Table of volume per atom and elastic constant C12: crystals that contain aluminium

The table below lists the volume per atom and elastic constant C12 of 14 crystals that contain aluminium. I calculated all values with PET-OMat-S in UPET 0.3.1.

| crystal | volume per atom (Å³) | C12 (GPa) |
|---|---|---|
| Eu2AlHg (Heusler) | 28.600 | 27 |
| CaAl2Si2 (P4mm) | 23.948 | 28 |
| AlGaBAs3 (P3m1) | 20.388 | 42 |
| AlB2Sb2As (P3m1) | 20.204 | 44 |
| Al4Sn (R-3m) | 19.193 | 53 |
| ZnAl6Hg (P4/mmm) | 17.494 | 55 |
| Ti2AlNi2P (R3m) | 14.693 | 90 |
| Ti2Al3PtRu4 (R3m) | 14.113 | 133 |
| Al2CuRh (P4mm) | 14.001 | 161 |
| Al6CoNi3 (P3m1) | 13.768 | 92 |
| Al6CoPtIr4 (P4/mmm) | 13.566 | 123 |
| Al3Rh2Ru (P4/mmm) | 13.505 | 113 |
| AlNi2Cu (P3m1) | 11.604 | 128 |
| AlGaBN3 (P3m1) | 9.482 | 196 |

In this table Eu2AlHg has the largest volume per atom, 28.600 Å³, and AlGaBN3 the smallest, 9.482 Å³. The elastic constant C12 and the volume per atom tend to move in opposite directions: where the elastic constant C12 is higher, the volume per atom is mostly smaller. One counterexample is Ti2Al3PtRu4 compared with Al3Rh2Ru. Its elastic constant C12 is higher (133 GPa versus 113 GPa), while its volume per atom is larger (14.113 Å³ versus 13.505 Å³). Some of these crystals exist only on paper, and calculations like mine do not show which of them can be made.